In the following table, 10 point defects in crystals that contain barium are compared by their substitution energy and maximum gap near the Fermi level, as calculated with PBE in GPAW 26.7.0.

| crystal | crystal structure | defect | substitution energy (eV) | max. gap near the Fermi level (eV) |
|---|---|---|---|---|
| BaNa2Si4 | Ima2 | Ca-doped, cell of 28 atoms | -0.12 | 0.6 |
| Ba2TiSnO6 | Pmm2 | N-doped, cell of 40 atoms | 5.15 | 0.8 |
| KBa2AsBr2 | P-6m2 | Sr-doped, cell of 24 atoms | 0.14 | 1.1 |
| BaPbSeS | R3m | K-doped, cell of 28 atoms | 2.75 | 1.7 |
| Ba3Na2SrLi2H12 | P-4m2 | Mg-doped, cell of 40 atoms | 0.81 | 1.8 |
| BaSrTi2O6 | P4mm | F-doped, cell of 40 atoms | -0.62 | 1.9 |
| BaSiN2 | Cmce | C-doped, cell of 32 atoms | 3.40 | 2.1 |
| Ba2ZrSnO6 | P4/mmm | In-doped, cell of 40 atoms | 2.02 | 2.5 |
| Ba2LaNbO6 | C2/m | F-doped, cell of 30 atoms | 0.15 | 3.3 |
| BaSrCl2F2 | Imma | I-doped, cell of 24 atoms | 1.49 | 5.1 |

The substitution energy and the maximum gap near the Fermi level of these crystals show no evident connection. Of the crystals listed, I-doped BaSrCl2F2 has the largest maximum gap near the Fermi level, at 5.1 eV, and Ca-doped BaNa2Si4 has the smallest, at 0.6 eV. Separating the 3 crystals that contain strontium from the rest gives mean maximum gap near the Fermi level values of 2.9 eV and 1.7 eV respectively. The defects are neutral, and their energies refer to atoms exchanged with the pure elements.